### Results for crystals of four elements: mean nearest-neighbour distance, formation energy and density

Calculations with LDA in SIESTA give the mean nearest-neighbour distance, formation energy and density of 8 crystals of four elements. The table collects the results. The mean atomic mass is not a result of the calculations. It follows directly from the formula.

| crystal | mean nearest-neighbour distance (Å) | mean atomic mass (u) | formation energy (eV/atom) | density (g/cm³) |
|---|---|---|---|---|
| Y3Sc3GaN7 (R3m) | 2.2648 | 41 | -2.118 | 5.6 |
| YScAl2N4 (P1) | 2.0699 | 30 | -1.934 | 4.8 |
| LiCuBrCl (Pm) | 2.3183 | 46 | -1.212 | 3.8 |
| Sc2HgTe2Se2 (R3m) | 2.6836 | 101 | -0.869 | 5.7 |
| Ti3Al2W3C4 (P3m1) | 2.2047 | 66 | -0.598 | 9.3 |
| Al2GaInSe6 (P-3m1) | 2.5183 | 71 | -0.579 | 5.1 |
| HfVAl2Sb2 (F222) | 2.7366 | 88 | -0.156 | 8.0 |
| GaIn2Sb2As (Imm2) | 2.6541 | 103 | -0.113 | 5.7 |

- The mean atomic mass and the formation energy tend to rise together. Where the mean atomic mass is higher, the formation energy is mostly higher too.
- Sc2HgTe2Se2 is an exception. Its mean atomic mass is higher than that of Al2GaInSe6 (101 u against 71 u). Yet its formation energy, -0.869 eV/atom, is lower than that of Al2GaInSe6, -0.579 eV/atom.
- The formation energy spans a range from -2.118 eV/atom for Y3Sc3GaN7 to -0.113 eV/atom for GaIn2Sb2As.
- The 3 crystals that contain scandium have a mean formation energy of -1.640 eV/atom. For the others, the mean is -0.532 eV/atom.